**Calculated values of electron affinity and minimum direct gap for films that contain indium**

Calculations with HSE06@PBE in GPAW were made for 11 films that contain indium, and the electron affinity and minimum direct gap obtained from them are listed below. The crystal structures had been relaxed beforehand with r2SCAN.

| crystal | crystal structure | film | electron affinity (eV) | minimum direct gap (eV) |
|---|---|---|---|---|
| GaInO3(11-20) | R3c | 10.5 Å | 5.30 | 2.92 |
| ZnIn2Se4(101) | I-42m | 15.3 Å | 4.65 | 1.78 |
| GaInP2(11-20) | R3m | 6.0 Å | 4.52 | 1.38 |
| Ga2InAs2P(100) | Imm2 | 6.1 Å | 4.47 | 1.52 |
| AlInAs2(100) | Pmn2_1 | 6.2 Å | 4.42 | 1.18 |
| AlInP2(100) | Pmn2_1 | 6.0 Å | 4.10 | 2.16 |
| InTlTe2(101) | I4/mcm | 10.9 Å | 3.81 | 1.71 |
| In2AsP(11-20) | R3m | 8.5 Å | 3.79 | 1.60 |
| Ga2InAs3(010) | Cmc2_1 | 7.1 Å | 3.61 | 1.69 |
| AlIn2Sb3(010) | Imm2 | 13.6 Å | 3.55 | 1.33 |
| TaInO4(001) | P2/c | 10.3 Å | 3.52 | 4.47 |

The largest minimum direct gap in the table was that of TaInO4(001), 4.47 eV, and the smallest was that of AlInAs2(100), 1.18 eV. The electron affinity and the minimum direct gap did not show any clear connection here.